This table contains the density and band gap of 6 crystals of space group Imm2 that contain lead. All values were obtained from calculations with LDA in VASP 6.6.1. The densities obtained here are likely to be slightly too high, since LDA usually gives volumes slightly smaller than measured.

| crystal | density (g/cm³) | band gap (eV) |
|---|---|---|
| Cd4PbSe5 | 6.00 | 1.2 |
| Zn4PbSe5 | 5.95 | 1.0 |
| Hg4PbSe5 | 7.82 | 0.5 |
| Ge9Pb | 5.92 | 0.0 |
| MgAg2Pt2Pb | 12.79 | 0.0 |
| Zn3Pb2Te4Se | 6.29 | 0.0 |

The density ranges from 5.92 g/cm³ for Ge9Pb to 12.79 g/cm³ for MgAg2Pt2Pb. There is no evident relation in this table between the density of a crystal and its band gap.

In the sequence Zn4PbSe5 5.95 g/cm³, Cd4PbSe5 6.00 g/cm³, Hg4PbSe5 7.82 g/cm³, where only one element changes down a group, each step brings a rise in the density. With values of 6.00 g/cm³ and 5.92 g/cm³, Cd4PbSe5 and Ge9Pb are nearly alike in density, whereas their band gap of 1.2 eV and 0.0 eV sets them clearly apart.